Results for crystals that contain magnesium: formation energy, density and mean nearest-neighbour distance

This table holds calculated values of the formation energy, density and mean nearest-neighbour distance for 17 crystals that contain magnesium, obtained with optB86b-vdW in VASP. Unlike the other values, the mean atomic mass follows from the formula and requires no calculation.

| crystal | structure | mean atomic mass (u) | formation energy (eV/atom) | density (g/cm³) | mean nearest-neighbour distance (Å) |
|---|---|---|---|---|---|
| Y3Mg2In | P-3m1 | 72 | -0.282 | 4.5 | 3.19 |
| Y3Mg2Zn | P-3m1 | 63 | -0.171 | 4.2 | 3.16 |
| Y3Mg2Sn | P-3m1 | 72 | -0.375 | 4.6 | 3.16 |
| Na2MgSn | P6_3/mmc | 47 | -0.238 | 2.9 | 3.10 |
| MgPb5Te3Se3 | P3m1 | 140 | -0.371 | 6.0 | 2.90 |
| LiMgHgPd | F-43m | 85 | -0.447 | 8.3 | 2.80 |
| MgCuBi | half-Heusler | 99 | -0.131 | 7.6 | 2.76 |
| MgZn2 | P6_3/mmc | 52 | -0.131 | 5.3 | 2.70 |
| MgCd5Te3Se3 | P3m1 | 101 | -0.547 | 5.3 | 2.70 |
| Mg2Hg3SeS4 | R3m | 86 | -0.684 | 5.6 | 2.51 |
| MgZn3TeSe2S | Pm | 67 | -0.743 | 4.6 | 2.46 |
| MgS | wurtzite | 28 | -1.585 | 2.1 | 2.45 |
| Mg2Zn3SeS4 | R3m | 45 | -1.089 | 3.5 | 2.39 |
| MgSiAsP | I2_12_12_1 | 40 | -0.367 | 2.9 | 2.37 |
| BaMg2O3 | Immm | 39 | -2.882 | 4.9 | 2.15 |
| SrMg2O3 | Immm | 31 | -2.918 | 4.1 | 2.13 |
| MgSi2GeN4 | I-4 | 26 | -0.795 | 3.8 | 1.88 |

The density is highest for LiMgHgPd, at 8.3 g/cm³, and lowest for MgS, at 2.1 g/cm³. On the whole, the density rises with the mean atomic mass, with some exceptions. The tendency does not hold for Y3Mg2Zn and BaMg2O3. With 63 u against 39 u, Y3Mg2Zn has the higher mean atomic mass, yet its density is lower: 4.2 g/cm³ against 4.9 g/cm³. The lower density of Y3Mg2Zn compared with BaMg2O3 comes entirely from volume. Each atom of Y3Mg2Zn occupies 25.1 Å³, each atom of BaMg2O3 only 13.2 Å³, and this outweighs the heavier atoms of Y3Mg2Zn. The same happens for Y3Mg2In and MgZn2. Here Y3Mg2In has the higher mean atomic mass of the two, 72 u against 52 u for MgZn2, and yet its density is lower, at 4.5 g/cm³ compared with 5.3 g/cm³. Heavier atoms alone would make Y3Mg2In denser than MgZn2. The larger room they take up, 26.3 Å³ per atom compared with 16.3 Å³, reverses this and makes Y3Mg2In the less dense of the two. The mean atomic mass hardly separates LiMgHgPd (85 u) from Mg2Hg3SeS4 (86 u), yet their density does: 8.3 g/cm³ against 5.6 g/cm³.